Calculated values (GFN1-xTB, tblite) of the outward shift of the neighbours and maximum shift of a host atom are tabulated for 10 point defects in crystals that contain tin.

\begin{tabular}{lrrrr}
\hline
crystal & crystal structure & defect & mean outward shift of neighbours (Å) & max. shift of a host atom (Å) \\
\hline
Si7Sn & P-4m2 & Si vacancy (site 3 of 4), cell of 31 atoms & -0.37 & 0.404 \\
Si3Ge3SnC & Cm & C-on-Ge antisite (site 2 of 3), cell of 32 atoms & -0.37 & 0.422 \\
Si3Ge5Sn2 & I-4m2 & Sn vacancy, cell of 29 atoms & -0.28 & 0.304 \\
Ge3Sn & P-4m2 & Sn vacancy, cell of 31 atoms & -0.26 & 0.282 \\
Si4SnC5 & R3m & C-on-Si antisite (site 3 of 4), cell of 40 atoms & -0.24 & 0.302 \\
Si3Ge3Sn & Imm2 & Sn vacancy (next to 2 Ge and 2 Si), cell of 27 atoms & -0.23 & 0.276 \\
SiGe4Sn & Cm & Ge-on-Sn antisite (next to 2 Ge and 2 Si), cell of 36 atoms & -0.16 & 0.179 \\
Si3Ge6Sn & R3m & Ge vacancy (site 4 of 6), cell of 29 atoms & -0.11 & 0.159 \\
Si4Ge5Sn & Imm2 & Sn-on-Ge antisite (site 1 of 5), cell of 30 atoms & 0.14 & 0.159 \\
GeSn & zinc blende & Sn-on-Ge antisite, cell of 32 atoms & 0.15 & 0.153 \\
\hline
\end{tabular}

As a rule, the maximum shift of a host atom falls as the outward shift of the neighbours rises in this table. The C-on-Si antisite in Si4SnC5 and the Sn vacancy in Ge3Sn run against this. The C-on-Si antisite in Si4SnC5 has the larger outward shift of the neighbours (−0.24 Å against −0.26 Å), but its maximum shift of a host atom, 0.302 Å, is larger than the 0.282 Å of the Sn vacancy in Ge3Sn.